The following table gives calculated values for 7 crystals that contain nitrogen: the band gaps, obtained with LDA in FLEUR MaX-R8.1. All crystal structures had first been relaxed with PBE, and the calculations start from these. Note on the mass column: these values follow from the formulas and are not calculated results.

```
crystal	structure	mean atomic mass (u)	band gap (eV)
Hf2TiN3	P-3m1	74	0.00
TaMoN2	P3m1	76	0.00
Zr4Hf3N7	Immm	71	0.00
Sc6AlInN8	Pm	33	0.51
Y2InN3	Immm	56	1.18
ScAl2GaN4	P2/m	28	1.27
MgSiN2	P3m1	20	1.54
```

There is a general trend in the table. When the mean atomic mass is higher, the band gap is in most cases smaller. An exception can be seen in Y2InN3 and Sc6AlInN8. With a mean atomic mass of 56 u against 33 u, Y2InN3 has the higher mean atomic mass, and still its band gap is larger: 1.18 eV against 0.51 eV for Sc6AlInN8.

With LDA, calculated band gaps tend to come out smaller than measured values.